# Elastic constant C44 and Debye temperature of crystals that contain sulfur

We begin with a table of 8 crystals that contain sulfur and their elastic constant C44 and Debye temperature. The values come from calculations with PBE, carried out in GPAW.

| crystal | structure | C44 (GPa) | elastic Debye temperature (K) |
|---|---|---|---|
| Lu2ZnS4 | spinel | 37.1 | 278.5 |
| CsLi3S2 | P-3m1 | 3.9 | 136.8 |
| Li3SbS4 | P-43m | 3.8 | 188.8 |
| WSBr | F-43m | 42.5 | 255.8 |
| LiAgS | half-Heusler | 19.3 | 262.8 |
| Sn2TeS | P4/mmm | 15.4 | 235.7 |
| Pb2TeS | P4/mmm | 15.3 | 194.4 |
| Ge3TeS2 | P-3m1 | 60.5 | 345.3 |

If we compare the Debye temperature with the elastic constant C44, we see a general tendency for a higher Debye temperature to come with a higher elastic constant C44. An exception is Lu2ZnS4. Its Debye temperature (278.5 K) is higher than that of WSBr (255.8 K), while its elastic constant C44 (37.1 GPa) is lower than that of WSBr (42.5 GPa). Among the crystals, 3 contain lithium. Their mean elastic constant C44 is 9.0 GPa, against 34.2 GPa for the other crystals. The elastic constant C44 of Ge3TeS2, 60.5 GPa, is the highest in the table, while that of Li3SbS4, 3.8 GPa, is the lowest.